Using VASP 6.6.1 at the PBEsol level, we calculated the band gap, surface energy and mean nearest-neighbour distance of 8 films with (11-20) faces. The values are listed below.

| crystal | crystal structure | film | band gap (eV) | surface energy (J/m²) | mean nearest-neighbour distance (Å) |
|---|---|---|---|---|---|
| AlAg(11-20) | R-3m | 8.7 Å | 0.000 | 1.1 | 2.7179 |
| MnCrTe2(11-20) | P-3m1 | 8.2 Å | 0.000 | 0.7 | 2.6910 |
| CdSnSb2(11-20) | P3m1 | 6.9 Å | 0.000 | 0.4 | 2.7875 |
| WMoN2(11-20) | P3m1 | 4.4 Å | 0.000 | 1.6 | 1.9564 |
| Mg3ZnSe4(11-20) | R-3m | 9.6 Å | 0.724 | 0.7 | 2.5336 |
| InAlN2(11-20) | R3m | 9.9 Å | 0.909 | 1.5 | 1.9186 |
| GeSnTeS(11-20) | R3m | 4.1 Å | 1.007 | 0.2 | 2.5582 |
| YScO3(11-20) | R3c | 11.1 Å | 3.704 | 1.3 | 2.0800 |

At the top of the range for surface energy is WMoN2(11-20), with 1.6 J/m². At the bottom is GeSnTeS(11-20), with 0.2 J/m². Crystals with a larger mean nearest-neighbour distance tend to have a lower surface energy, although the trend is not perfect. Compare AlAg(11-20) with GeSnTeS(11-20): AlAg(11-20) has the larger mean nearest-neighbour distance (2.7179 Å against 2.5582 Å) but the higher surface energy (1.1 J/m² against 0.2 J/m²).